The distance to the site's neighbours, change in volume per atom and substitution energy of tungsten-doped crystals

For this report I calculated the distance to the site's neighbours, change in volume per atom and substitution energy of 8 tungsten-doped crystals, using PBEsol in VASP 6.6.1, and the results are gathered in the table below.

\begin{tabular}{lrrrrr}
\hline
crystal & crystal structure & defect & mean distance to neighbours (Å) & change in volume (\%) & substitution energy (eV) \\
\hline
Ti2Nb2CN3 & I4/mmm & W-doped, cell of 32 atoms & 2.14 & -0.50 & 1.9 \\
HfTa2NbN4 & P-6m2 & W-doped, cell of 32 atoms & 2.20 & -0.77 & 3.1 \\
NaSn5 & P-42\_1m & W-doped, cell of 24 atoms & 3.54 & -2.69 & 4.3 \\
HfMoCN & P-6 & W-doped, cell of 36 atoms & 2.13 & 0.04 & -0.1 \\
TaNbN & P3m1 & W-doped, cell of 27 atoms & 2.15 & -0.47 & 1.4 \\
TaNbSi4 & P2 & W-doped, cell of 36 atoms & 2.67 & -0.63 & 0.9 \\
TaNbCo4 & F-43m & W-doped, cell of 24 atoms & 2.76 & -0.57 & 0.6 \\
TaV2 & cubic Laves & W-doped, cell of 24 atoms & 2.94 & -0.68 & -0.1 \\
\hline
\end{tabular}

- Of the crystals in the table, W-doped NaSn5 has the largest distance to the site's neighbours (3.54 Å) and W-doped HfMoCN has the smallest distance to the site's neighbours (2.13 Å).
- Broadly speaking, the change in volume per atom falls as the distance to the site's neighbours rises, though there are some exceptions.
- One exception concerns W-doped TaNbCo4 and W-doped HfTa2NbN4. The distance to the site's neighbours is larger for W-doped TaNbCo4 (2.76 Å) than for W-doped HfTa2NbN4 (2.20 Å), while the change in volume per atom of W-doped TaNbCo4, at −0.57 %, is larger than that of W-doped HfTa2NbN4, at −0.77 %.
- The 4 crystals that contain nitrogen have a mean distance to the site's neighbours of 2.16 Å, whereas the others have a mean of 2.98 Å.